### Calculated surface energy and work function for films with (001) faces that contain arsenic

The table below covers 11 films with (001) faces that contain arsenic. The surface energy and work function in it were calculated with PBEsol, using the unnamed code.

\begin{tabular}{lrrrr}
\hline
crystal & crystal structure & film & surface energy (J/m²) & work function (eV) \\
\hline
Fe2As(001) & P4/nmm & 11.5 Å & 1.06 & 3.97 \\
VCr2As2I2(001) & C2/m & 18.4 Å & 0.10 & 4.01 \\
MnGaFeAs(001) & P2\_1 & 14.0 Å & 1.61 & 4.51 \\
LaAs(001) & rock salt & 12.2 Å & 0.65 & 3.72 \\
PtSbAs(001) & P2\_13 & 9.3 Å & 1.05 & 4.94 \\
ZrNi4As2(001) & P4\_2/mnm & 7.4 Å & 1.89 & 4.61 \\
Cd2As3I(001) & C2/c & 15.6 Å & 0.58 & 4.84 \\
RhAsTe(001) & P2\_13 & 9.2 Å & 1.04 & 4.82 \\
CuAsS(001) & Pnma & 8.0 Å & 1.09 & 4.91 \\
AlAs(001) & rock salt & 5.2 Å & 0.44 & 5.06 \\
NiRhAs(001) & P4/nmm & 12.2 Å & 1.71 & 4.43 \\
\hline
\end{tabular}

For work function, the two ends are AlAs(001) at 5.06 eV and LaAs(001) at 3.72 eV. If you try to match surface energy against work function, nothing systematic comes out here.